# Table of gap between filled and empty levels and maximum atomic spin moment: point defects in crystals that contain lithium

The table below lists the gap between filled and empty levels and maximum atomic spin moment of 10 point defects in crystals that contain lithium, all calculated with LDA in VASP 6.6.1. The geometries going into these calculations come from a prior relaxation with PBEsol.

| crystal | crystal structure | defect | gap between filled and empty levels (eV) | max. spin moment of an atom (μB) |
|---|---|---|---|---|
| Li3AsO4 | Pmn2_1 | N-doped, cell of 32 atoms | 0.182 | 0.54 |
| LiH2N | I-4 | 25% C | 0.606 | 0.39 |
| LiCl | Immm | Zn-doped, +1.5% biaxial strain in the (110) plane, cell of 54 atoms | 0.132 | 0.38 |
| Li5PS4Cl2 | Amm2 | 6.25% Bi | 0.027 | 0.35 |
| LiHS | Pmc2_1 | H vacancy (site 2 of 2), cell of 23 atoms | 0.000 | 0.32 |
| LiNbO3 | R-3 | Pb-doped, cell of 40 atoms | 0.000 | 0.28 |
| Li3N | P6/mmm | Li vacancy (2-fold site), cell of 31 atoms | 0.000 | 0.25 |
| LiGaSe2 | Pna2_1 | I-doped, cell of 32 atoms | 0.000 | 0.20 |
| Li2TaNbO6 | R3 | Hf-doped, cell of 40 atoms | 0.000 | 0.09 |
| Li2NbSbO6 | R-3 | Li vacancy, cell of 39 atoms | 0.000 | 0.09 |

Of the crystals in the table, 3 contain niobium. Their mean maximum atomic spin moment is 0.15 μB, while the rest average 0.35 μB. On the whole, gap between filled and empty levels and maximum atomic spin moment rise together here: a larger gap between filled and empty levels usually comes with a larger maximum atomic spin moment. The trend does not hold for LiH2N with 25% C and N-doped Li3AsO4. LiH2N with 25% C has a larger gap between filled and empty levels than N-doped Li3AsO4 (0.606 eV and 0.182 eV). Its maximum atomic spin moment of 0.39 μB is still smaller than the 0.54 μB of N-doped Li3AsO4.